### Calculated density of states near the Fermi level and Fermi velocity for crystals of four elements

Calculations with LDA, run in Elk 10.4.9, gave the density of states near the Fermi level and Fermi velocity of 15 crystals of four elements, which are listed in the table. Before these calculations, the structures were relaxed with r2SCAN. The mean atomic mass was derived from the formula of each crystal rather than calculated.

| crystal | DOS within 0.2 eV of the Fermi level (states/eV per atom) | mean atomic mass (u) | mean Fermi velocity (×10⁵ m/s) |
|---|---|---|---|
| TiAlCoCu (Pmm2) | 0.76 | 49.3 | 3.13 |
| InCuAgIr (Pmmm) | 0.28 | 119.6 | 6.69 |
| TiAlCuPt (F-43m) | 0.42 | 83.4 | 2.64 |
| NbAlRhW (P4mm) | 0.77 | 101.7 | 2.96 |
| NbMoSiC (R3m) | 0.86 | 57.2 | 3.48 |
| AlCoCuW (P4mm) | 0.58 | 83.3 | 3.51 |
| TiAlCuIr (F-43m) | 0.84 | 82.7 | 2.70 |
| TiAlCuRh (F-43m) | 0.82 | 60.3 | 2.79 |
| ZnPtTeSe (P4/mmm) | 0.35 | 116.8 | 9.53 |
| TaAlCoCu (Pmm2) | 0.66 | 82.6 | 3.34 |
| RuPbAsP (P3m1) | 0.59 | 103.5 | 4.89 |
| IrPbAsP (P3m1) | 0.41 | 126.3 | 6.57 |
| ZrVCN (R3m) | 0.46 | 42.0 | 3.93 |
| HfAlCoCu (Pmm2) | 0.69 | 82.0 | 3.67 |
| NbAlRhRu (P4mm) | 0.65 | 81.0 | 3.96 |

The Fermi velocity and the density of states near the Fermi level mostly ran in opposite directions: crystals with a higher Fermi velocity generally showed a lower density of states near the Fermi level. Against this tendency, NbMoSiC had a higher Fermi velocity than TiAlCuPt (3.48 ×10⁵ m/s against 2.64 ×10⁵ m/s) but a density of states near the Fermi level that was higher (0.86 states/eV per atom against 0.42 states/eV per atom).